# Films with (110) faces: electron affinity, ionisation energy and band gap

For 17 films with (110) faces, the electron affinity, ionisation energy and band gap were computed at the PBE level in VASP 6.6.1 and are listed here. Structure relaxation had been done in advance, with PBEsol.

\begin{tabular}{lrrrrr}
\hline
crystal & crystal structure & film & electron affinity (eV) & ionisation energy (eV) & band gap (eV) \\
\hline
GaN(110) & zinc blende & 8.0 Å & 4.19 & 5.7 & 1.5 \\
InN(110) & – & 11 Å, In at the surface & 4.78 & 5.2 & 0.4 \\
ZnS(110) & zinc blende & 13.3 Å & 3.59 & 6.0 & 2.4 \\
BeO(110) & P4\_2/mnm & 8.2 Å & 1.74 & 7.1 & 5.3 \\
SrPbF4(110) & – & 8 Å, Pb at the surface & 1.71 & 6.1 & 4.4 \\
BP(110) & zinc blende & 16.0 Å & 5.10 & 5.5 & 0.4 \\
ZnTe(110) & zinc blende & 17.2 Å & 3.44 & 5.1 & 1.6 \\
GaInP2(110) & I-42d & 4.0 Å & 3.67 & 5.5 & 1.8 \\
CdS(110) & zinc blende & 8.2 Å & 4.22 & 6.0 & 1.8 \\
ZnF2(110) & rutile & 10.0 Å & 4.93 & 8.0 & 3.1 \\
ZnGeP2(110) & I-42d & 5.8 Å & 5.16 & 5.4 & 0.2 \\
CsCl(110) & rock salt & 7.3 Å & 1.37 & 5.3 & 4.0 \\
AlN(110) & zinc blende & 6.2 Å & 3.27 & 5.7 & 2.5 \\
BAs(110) & zinc blende & 16.9 Å & 4.78 & 5.0 & 0.3 \\
InAs(110) & zinc blende & 4.3 Å & 3.52 & 5.1 & 1.5 \\
C(110) & diamond & 5.0 Å, H-capped & 1.18 & 3.5 & 2.3 \\
HfSiO4(110) & F-43m & 8.7 Å & 5.14 & 5.9 & 0.8 \\
\hline
\end{tabular}

In most cases, the crystals with the larger electron affinity showed the smaller band gap. An exception to this was found in ZnF2(110) compared with InAs(110): 4.93 eV against 3.52 eV for the electron affinity, which is larger for ZnF2(110), but 3.1 eV against 1.5 eV for the band gap, which is larger for ZnF2(110). Taking only the 3 crystals that contain phosphorus gave a mean electron affinity of 4.64 eV. The other crystals averaged 3.42 eV.